### Table of mean nearest-neighbour distance and density for crystals that contain antimony

Listed here are 9 crystals that contain antimony together with their mean nearest-neighbour distance and density, which were obtained from PBEsol calculations in GPAW 26.7.0. As for the mean atomic mass, it is fixed by the formula and does not depend on the calculations.

| crystal | structure | mean nearest-neighbour distance (Å) | mean atomic mass (u) | density (g/cm³) |
|---|---|---|---|---|
| SnSb | WC type | 3.25 | 120.2 | 7.6 |
| SrSbBr | Fdd2 | 3.03 | 96.4 | 4.8 |
| Ge2BiSb3Te8 | Cm | 2.96 | 124.3 | 7.1 |
| MgPdSb | half-Heusler | 2.71 | 84.2 | 6.8 |
| AlGaIn2Sb4 | I-4 | 2.69 | 101.7 | 5.4 |
| MgHgSbBr | R3m | 2.66 | 106.6 | 5.1 |
| FeSb2 | Pnnm | 2.52 | 99.8 | 8.6 |
| Al5SbP4 | I-4 | 2.40 | 38.1 | 2.9 |
| Ta3SbS10 | P4mm | 2.32 | 70.4 | 3.1 |

There is a general tendency for the mean atomic mass to be higher where the density is higher. An exception is MgPdSb: its density (6.8 g/cm³) is higher than that of MgHgSbBr (5.1 g/cm³), yet its mean atomic mass, 84.2 u, is lower than that of MgHgSbBr (106.6 u). Despite its heavier atoms, MgHgSbBr is less dense than MgPdSb. The reason is the larger room each atom of MgHgSbBr occupies, 34.574 Å³ compared with 20.493 Å³, since density is mean atomic mass over volume per atom. A further counterexample is given by FeSb2 relative to Ge2BiSb3Te8. Here the higher density belongs to FeSb2 (8.6 g/cm³ vs. 7.1 g/cm³), and yet FeSb2 has a lower mean atomic mass, 99.8 u as opposed to 124.3 u. Although its atoms are heavier, Ge2BiSb3Te8 is the less dense of the two, because they take up more room, with a volume per atom of 29.148 Å³ against 19.251 Å³ for FeSb2. Density is the mean atomic mass divided by the volume per atom, and here the difference in volume outweighs the difference in mass. Across the table, the density ranges from 2.9 g/cm³ for Al5SbP4 to 8.6 g/cm³ for FeSb2.